This table collects calculated electron affinity and band gap for 6 sheets that contain sulfur. The calculations used PBE+D3 and were carried out in GPAW. All structures had previously been relaxed with PBE.

```
crystal      electron affinity (eV)  band gap (eV)
Ga2In4Se3S3                     4.4           1.51
Sb4Te5S                         4.0           0.82
Sb4SeS5                         5.1           0.65
Sb4Se5S                         4.7           0.53
Sb2SeS2                         5.1           0.72
GeS                             3.3           1.78
```

Ranked by band gap, the crystals largely fall in the reverse order in electron affinity, but the match is not exact. Sb2SeS2 is an exception to this: its band gap is larger than that of Sb4Se5S (0.72 eV against 0.53 eV), yet its electron affinity is larger (5.1 eV against 4.7 eV).